Computed minimum optical phonon frequency, mean nearest-neighbour distance, density and maximum zone-centre phonon frequency without LO shift of crystals that contain antimony

For 6 crystals that contain antimony, we calculated the minimum optical phonon frequency, mean nearest-neighbour distance, density and maximum zone-centre phonon frequency without LO shift with PET-MAD-S 1.6 in UPET, and the results are collected below.

```
crystal	min. optical phonon at Γ (cm⁻¹)	mean nearest-neighbour distance (Å)	density (g/cm³)	max. phonon at Γ, no LO shift (cm⁻¹)
ZnSiSbP (R3m)	65	2.42	4.4	330.5
Al4GaSb5 (I-4)	71	2.67	4.4	307.4
In3SbAsP (Cm)	49	2.62	5.4	303.4
InSbAsP (Pmm2)	70	2.64	5.9	254.9
In6BiSb (P-6m2)	-56	3.12	7.0	102.7
CdAg4Sb2 (R-3m)	34	2.89	8.6	136.9
```

The mean nearest-neighbour distance and the maximum zone-centre phonon frequency without LO shift run roughly against each other in this table, in that a larger mean nearest-neighbour distance usually comes with a lower maximum zone-centre phonon frequency without LO shift. This does not hold for Al4GaSb5 and In3SbAsP. The mean nearest-neighbour distance of Al4GaSb5 is larger (2.67 Å against 2.62 Å), but its maximum zone-centre phonon frequency without LO shift of 307.4 cm⁻¹ is higher than the 303.4 cm⁻¹ of In3SbAsP. A negative entry in this phonon table marks an imaginary frequency, and a structure with one is not stable in the form given.